### Results for crystals that contain zirconium: minimum direct gaps

We calculate minimum direct gaps for 12 crystals that contain zirconium with WC, using GPAW, and list them below. The crystal structures come from an earlier relaxation with PBEsol. The calculations do not produce the mean atomic mass. The formula determines it.

```json
[
  {"crystal": "ZrHfTi2O8 (Cmm2)", "mean atomic mass (u)": 41.1, "minimum direct gap (eV)": 2.3},
  {"crystal": "ZrSnPb2O6 (I4mm)", "mean atomic mass (u)": 72.0, "minimum direct gap (eV)": 2.6},
  {"crystal": "ZrSiO4 (I4_1/a)", "mean atomic mass (u)": 30.6, "minimum direct gap (eV)": 4.3},
  {"crystal": "BaZr2PbO6 (P4/mmm)", "mean atomic mass (u)": 62.3, "minimum direct gap (eV)": 3.4},
  {"crystal": "BaCaZr2O6 (P4/mmm)", "mean atomic mass (u)": 45.6, "minimum direct gap (eV)": 3.5},
  {"crystal": "BaZr2SnO6 (P4/mmm)", "mean atomic mass (u)": 53.4, "minimum direct gap (eV)": 3.1},
  {"crystal": "ZrO2 (fluorite)", "mean atomic mass (u)": 41.1, "minimum direct gap (eV)": 3.6},
  {"crystal": "Sr2ZrTiO6 (P4/mmm)", "mean atomic mass (u)": 41.0, "minimum direct gap (eV)": 2.5},
  {"crystal": "ZrTi3O8 (C222)", "mean atomic mass (u)": 30.2, "minimum direct gap (eV)": 2.3},
  {"crystal": "Ba2ZrO4 (I4/mmm)", "mean atomic mass (u)": 61.4, "minimum direct gap (eV)": 3.2},
  {"crystal": "CaZrO2F2 (R3m)", "mean atomic mass (u)": 33.5, "minimum direct gap (eV)": 4.2},
  {"crystal": "SrZrO3 (Imma)", "mean atomic mass (u)": 45.4, "minimum direct gap (eV)": 3.7}
]
```

Compare ZrSiO4 and ZrTi3O8. Their mean atomic masses nearly match at 30.6 u and 30.2 u, while their minimum direct gaps stand clearly apart at 4.3 eV and 2.3 eV. The mean atomic mass and the minimum direct gap show no clear relation here. The mean minimum direct gap is 2.4 eV for the 3 crystals that contain titanium and 3.5 eV for all others.